Crystals of three elements: refractive index at 589 nm with excitons and reflectance at 589 nm from calculation

The table below lists the refractive index at 589 nm with excitons and reflectance at 589 nm of 7 crystals of three elements, all calculated with HSE06+BSE in VASP 6.6.1. Prior to computing the properties, each structure was relaxed with HSE06.

| crystal | structure | refractive index at 589 nm, with excitons | reflectance at 589 nm (%) |
|---|---|---|---|
| Ba2SnO4 | I4/mmm | 2.133 | 13.1 |
| KNbO3 | R3m | 2.327 | 16.2 |
| LaAlO3 | cubic perovskite | 2.156 | 12.8 |
| SrSnO3 | I4/mcm | 2.040 | 11.7 |
| Sc2Ge2O7 | C2/m | 1.955 | 11.2 |
| ScB3N4 | P-43m | 2.493 | 18.0 |
| Mg2PN3 | Cmc2_1 | 2.115 | 12.7 |

Crystals with a higher reflectance at 589 nm tend to have a higher refractive index at 589 nm with excitons as well. Compared with LaAlO3, Ba2SnO4 has a higher reflectance at 589 nm (13.1 % vs. 12.8 %) and still a lower refractive index at 589 nm with excitons (2.133 vs. 2.156), contrary to the trend.